## Results for substitution energy, change in volume per atom, distance to the site's neighbours and gap between filled and empty levels of point defects in crystals that contain oxygen

The substitution energy, change in volume per atom, distance to the site's neighbours and gap between filled and empty levels of 11 point defects in crystals that contain oxygen were calculated with r2SCAN+rVV10 by means of the unnamed code. The values are reported in the table below.

| crystal | crystal structure | defect | substitution energy (eV) | change in volume (%) | mean distance to neighbours (Å) | gap between filled and empty levels (eV) |
|---|---|---|---|---|---|---|
| LiNbO3 | R3c | Se-doped, cell of 40 atoms | 7.6 | 2.5 | 2.4360 | 0.000 |
| MgVO2 | C2/m | Sr-doped, cell of 32 atoms | 1.9 | 4.9 | 2.3138 | 1.318 |
| YGaO3 | Pnma | Ge-doped, cell of 40 atoms | 3.3 | 1.2 | 2.0112 | 0.000 |
| BaZrO3 | I4/mcm | V-doped, cell of 40 atoms | 3.4 | -2.0 | 1.9872 | 0.941 |
| PbTiO3 | P4mm | H-doped, cell of 30 atoms | 4.7 | -2.0 | 1.9703 | 0.000 |
| NiO2 | CdI2 type | Pd-doped, cell of 54 atoms | 1.7 | 1.0 | 1.9679 | 1.210 |
| CuSiO3 | Pmma | Fe-doped, cell of 40 atoms | -0.8 | 1.2 | 1.9498 | 0.020 |
| ZnAl2O4 | spinel | Co-doped, cell of 28 atoms | 1.3 | 0.1 | 1.9480 | 2.445 |
| PbO2 | Pa-3 | Ge-doped, cell of 48 atoms | -1.6 | -2.5 | 1.9365 | 0.000 |
| Mg3Zn2CdO6 | P31m | Ga-doped, cell of 36 atoms | -0.3 | 0.5 | 1.8630 | 0.000 |
| Ta2O5 | Cmmm | Fe-doped, cell of 28 atoms | 8.4 | -3.1 | 1.8597 | 0.588 |

Crystals with a larger distance to the site's neighbours tend to have a larger change in volume per atom as well. The tendency does not hold for V-doped BaZrO3 and Fe-doped CuSiO3. Here V-doped BaZrO3 has the larger distance to the site's neighbours (1.9872 Å, against 1.9498 Å for Fe-doped CuSiO3), but its change in volume per atom, -2.0 %, is smaller than the 1.2 % found for Fe-doped CuSiO3. All defects are taken to be neutral. Their energies are given for atoms exchanged with the pure elements.